Values of work function and density of states near the Fermi level for 14 films with (11-20) faces are given below. They were computed with SIESTA 5.4.2 using revPBE. Crystal structures were relaxed with PBE before these calculations.

| crystal | crystal structure | film | work function (eV) | DOS within 0.2 eV of the Fermi level (states/eV per atom) |
|---|---|---|---|---|
| BaCaGa4P4(11-20) | P-3m1 | 5.9 Å | 3.5 | 0.4 |
| HfCdAu2Sn2(11-20) | R3m | 6.9 Å | 4.1 | 0.6 |
| ZrMoN2(11-20) | P-6m2 | 5.5 Å | 2.8 | 0.3 |
| NbN(11-20) | WC type | 5.9 Å | 3.5 | 0.6 |
| CoRh(11-20) | WC type | 4.0 Å | 4.0 | 1.3 |
| WN(11-20) | WC type | 7.2 Å | 4.2 | 0.6 |
| CoPtSeO(11-20) | R3m | 9.4 Å | 4.6 | 0.7 |
| FePd(11-20) | R-3m | 9.5 Å | 4.0 | 0.9 |
| CoAg(11-20) | R-3m | 6.8 Å | 3.8 | 1.1 |
| ZrTiGe2(11-20) | R-3m | 7.6 Å | 4.0 | 0.8 |
| Al3CuIr(11-20) | P3m1 | 6.3 Å | 4.4 | 0.5 |
| Al4CuRu(11-20) | R-3m | 4.1 Å | 4.0 | 0.8 |
| TaNbMo3(11-20) | R3m | 4.5 Å | 4.0 | 1.3 |
| CaGa2(11-20) | P6_3/mmc | 9.0 Å | 3.3 | 0.7 |

For the 3 entries that contain cobalt, the mean density of states near the Fermi level is 1.0 states/eV per atom. It is 0.7 states/eV per atom for all other entries. There is no evident relation between work function and density of states near the Fermi level among these crystals.